Using HSE03 in VASP 6.6.1, we calculated the ionisation energy and electron affinity of 12 sheets that contain sulfur, which the table below summarizes. Prior to these calculations, the structures were relaxed with PBE+D3(BJ).

<table>
<tr><th>crystal</th><th>form</th><th>ionisation energy (eV)</th><th>electron affinity (eV)</th></tr>
<tr><td>Hf2TiSnS8</td><td>single layer</td><td>6.82</td><td>5.532</td></tr>
<tr><td>Hf2TiS6</td><td>2 layers</td><td>6.53</td><td>5.420</td></tr>
<tr><td>SnSeS</td><td>2 layers</td><td>6.46</td><td>5.174</td></tr>
<tr><td>SnS2</td><td>single layer</td><td>7.23</td><td>5.017</td></tr>
<tr><td>HfSeS</td><td>2 layers</td><td>6.13</td><td>4.964</td></tr>
<tr><td>PtS2</td><td>3 layers</td><td>5.76</td><td>4.801</td></tr>
<tr><td>Sb2S3</td><td>single layer</td><td>6.45</td><td>4.672</td></tr>
<tr><td>MoSeS</td><td>2 layers</td><td>6.10</td><td>4.500</td></tr>
<tr><td>InS</td><td>turned 180°, S over a hollow</td><td>6.44</td><td>4.405</td></tr>
<tr><td>GaInSeS</td><td>2 layers</td><td>6.21</td><td>4.359</td></tr>
<tr><td>MoS2</td><td>turned 180°, S over S</td><td>6.01</td><td>4.026</td></tr>
<tr><td>WS2</td><td>5 layers</td><td>5.37</td><td>3.980</td></tr>
</table>

A higher ionisation energy is, in most cases, accompanied by a larger electron affinity. GaInSeS departs from this trend. Its ionisation energy is higher than that of PtS2 (6.21 eV against 5.76 eV), yet its electron affinity is smaller (4.359 eV against 4.801 eV). The electron affinity is largest for Hf2TiSnS8 (5.532 eV) and smallest for WS2 (3.980 eV).